The numbers below are calculated, not measured: Young's modulus, elastic constant C11 and Poisson's ratio for 9 crystals of two elements, obtained with r2SCAN+rVV10 in the unnamed code.

```
crystal   structure  Young's modulus (GPa)  C11 (GPa)  Poisson's ratio
TaB2       P6_3/mmc                  584.1      594.8           0.1736
VB2        P6_3/mmc                  568.8      585.6           0.1583
AlIr      CsCl type                  295.9      359.0           0.3081
BN              R3m                  248.1      933.7           0.2166
AlNi      CsCl type                  220.4      234.9           0.2963
BP              R3m                  114.3      413.4           0.2281
WTe2       P6_3/mmc                   76.8      139.4           0.1831
LuMg3    Cu3Au type                   39.1       44.9           0.3528
Te2C           Pa-3                    8.9       12.3           0.3255
```

The highest Poisson's ratio in the table belongs to LuMg3 (0.3528). The lowest belongs to VB2 (0.1583). As a rough rule, crystals with a higher Poisson's ratio here tend to have a lower elastic constant C11, though not in every case. For AlIr and WTe2, the Poisson's ratio is 0.3081 and 0.1831, and the elastic constant C11 is 359.0 GPa and 139.4 GPa. Here the crystal with the higher Poisson's ratio has the higher elastic constant C11, against the tendency. BN and VB2 are also an exception. The Poisson's ratio of BN (0.2166) is higher than that of VB2 (0.1583), and still the elastic constant C11 of BN (933.7 GPa) is higher than the 585.6 GPa of VB2.